Using VASP with r2SCAN, we computed the substitution energy and density of states near the Fermi level of 11 point defects in crystals that contain niobium. The table gives the values.

```
crystal    crystal structure                      defect  substitution energy (eV)  DOS within 0.4 eV of the Fermi level (states/eV per atom)
TiNbAl6                 C2/m  In-doped, cell of 24 atoms                      0.78                                                       0.30
TaNbN                   P31m  As-doped, cell of 27 atoms                      5.20                                                       0.41
NbPbS2              P6_3/mmc  Te-doped, cell of 32 atoms                      1.59                                                       0.33
Ba2TiNbO6             P4/mmm   P-doped, cell of 30 atoms                      6.17                                                       0.19
NbSiC2                  P3m1   W-doped, cell of 32 atoms                      0.84                                                       0.31
Nb3Au2                I4/mmm   V-doped, cell of 25 atoms                      0.32                                                       0.64
KNb4O5F               P4/mmm   C-doped, cell of 33 atoms                      5.57                                                       0.29
Nb3In                  Pm-3n  Ga-doped, cell of 32 atoms                     -0.74                                                       1.23
Nb3Sn                  Pm-3n  Al-doped, cell of 32 atoms                      0.02                                                       1.11
HfNbCN                   R3m   W-doped, cell of 28 atoms                      1.95                                                       0.31
Nb3Se4                P6_3/m   P-doped, cell of 42 atoms                      0.12                                                       0.42
```

There was a general trend in the table for the density of states near the Fermi level to be lower when the substitution energy was higher. As-doped TaNbN and In-doped TiNbAl6 went against the tendency. The substitution energy was higher for As-doped TaNbN (5.20 eV) than for In-doped TiNbAl6 (0.78 eV), while the density of states near the Fermi level of As-doped TaNbN (0.41 states/eV per atom) was higher than that of In-doped TiNbAl6 (0.30 states/eV per atom).